For 19 crystals of space group C2/m that contain oxygen, band gap, density and mean nearest-neighbour distance were computed using PBEsol in VASP, and the results are collected below. The column for mean atomic mass is taken from the formula of each crystal.

```
crystal	band gap (eV)	density (g/cm³)	mean nearest-neighbour distance (Å)	mean atomic mass (u)
LaGaAu2O4	0.949	8.98	2.02	83
InCu3Rh2O6	0.740	6.88	1.89	51
Tl2TeO3	2.152	7.73	2.14	97
NaCrO2	1.440	4.44	2.08	27
NaNiO2	0.000	4.82	2.00	28
Li3TaCo2O6	0.000	6.18	1.98	35
ZrMo2O8	2.760	3.78	1.79	37
Zr3Si2O10	2.687	4.66	1.82	33
Ca4AgAuO6	0.000	5.77	2.18	47
Hf3GeO8	2.366	8.78	1.97	61
Y3GaCu4O8	1.430	5.30	1.90	45
Mg4HfTiO8	2.980	4.80	1.99	32
Sr2TaRuO6	0.000	7.40	2.10	55
Sr2CdTeO6	1.753	6.17	2.08	51
Na2CaZrO4	3.612	3.89	2.21	30
NaVO2	0.000	4.39	2.09	26
HfTi2RuO8	0.000	6.40	1.97	42
NbV3O8	0.000	5.07	1.94	31
TaPO5	3.966	5.39	1.59	42
```

At 2.21 Å, the mean nearest-neighbour distance of Na2CaZrO4 is the largest in the set, while TaPO5 sits at the bottom with 1.59 Å. Plotted against each other, band gap and mean nearest-neighbour distance show no clear pattern for these crystals. Not all of these crystals are known to be makeable. The calculations do not tell, and some exist only on paper.